### Survey of maximum zone-centre phonon frequency without LO shift, formation energy and lattice parameter a in crystals with the rock-salt structure

Here are 8 crystals with the rock-salt structure with their maximum zone-centre phonon frequency without LO shift, formation energy and lattice parameter a. Every value was computed with MACE-MPA-0, and the runs were done in MACE.

| crystal | max. phonon at Γ, no LO shift (cm⁻¹) | formation energy (eV/atom) | a (Å) |
|---|---|---|---|
| TiN | 447.9 | −1.7785 | 4.2398 |
| NbN | 362.8 | −0.9285 | 4.4505 |
| HfSi | 289.3 | −0.5675 | 5.3367 |
| LaS | 226.2 | −2.1797 | 5.8776 |
| GaN | 137.1 | −0.0300 | 4.2645 |
| LuBi | 112.2 | −0.7354 | 6.2076 |
| BaSe | 105.6 | −2.0537 | 6.6692 |
| PbS | 23.9 | −0.5434 | 6.0190 |

The lattice parameter a and the maximum zone-centre phonon frequency without LO shift pull in opposite directions. A larger lattice parameter a usually means a lower maximum zone-centre phonon frequency without LO shift. Not every crystal fits, though. HfSi has a lattice parameter a of 5.3367 Å against 4.2645 Å for GaN, but its maximum zone-centre phonon frequency without LO shift, at 289.3 cm⁻¹, is higher than the 137.1 cm⁻¹ of GaN. Take TiN and GaN. Their lattice parameter a is almost the same, 4.2398 Å and 4.2645 Å, but the maximum zone-centre phonon frequency without LO shift comes out clearly different, 447.9 cm⁻¹ and 137.1 cm⁻¹. The mean lattice parameter a is 4.3183 Å among the 3 crystals that contain nitrogen and 6.0220 Å among the rest.